For 6 crystals of space group Fm-3m that contain nickel we calculated the Fermi velocity, density and mean nearest-neighbour distance with r2SCAN, using VASP 6.6.1. The results are collected in the table below. Note for newcomers: the mean atomic mass column comes from the chemical formula, not from the calculations.

```json
[
  {"crystal": "Ni3Sn", "mean Fermi velocity (×10⁵ m/s)": 4.936, "density (g/cm³)": 9.69, "mean nearest-neighbour distance (Å)": 2.541, "mean atomic mass (u)": 74},
  {"crystal": "TaNi3", "mean Fermi velocity (×10⁵ m/s)": 2.694, "density (g/cm³)": 12.13, "mean nearest-neighbour distance (Å)": 2.513, "mean atomic mass (u)": 89},
  {"crystal": "Ni3Pd", "mean Fermi velocity (×10⁵ m/s)": 3.590, "density (g/cm³)": 9.89, "mean nearest-neighbour distance (Å)": 2.488, "mean atomic mass (u)": 71},
  {"crystal": "NiCu3", "mean Fermi velocity (×10⁵ m/s)": 6.066, "density (g/cm³)": 9.24, "mean nearest-neighbour distance (Å)": 2.442, "mean atomic mass (u)": 62},
  {"crystal": "GaNi3", "mean Fermi velocity (×10⁵ m/s)": 3.191, "density (g/cm³)": 9.22, "mean nearest-neighbour distance (Å)": 2.432, "mean atomic mass (u)": 61},
  {"crystal": "FeNi3", "mean Fermi velocity (×10⁵ m/s)": 2.618, "density (g/cm³)": 8.84, "mean nearest-neighbour distance (Å)": 2.419, "mean atomic mass (u)": 58}
]
```

The largest mean nearest-neighbour distance in the table belongs to Ni3Sn, and the smallest mean nearest-neighbour distance belongs to FeNi3. In most rows, a higher mean atomic mass is paired with a larger mean nearest-neighbour distance. Treat this as a tendency, not a rule. TaNi3 and Ni3Sn go against this tendency. The mean atomic mass of TaNi3 (89 u) is higher than that of Ni3Sn (74 u), yet its mean nearest-neighbour distance (2.513 Å) is smaller than the mean nearest-neighbour distance of Ni3Sn (2.541 Å).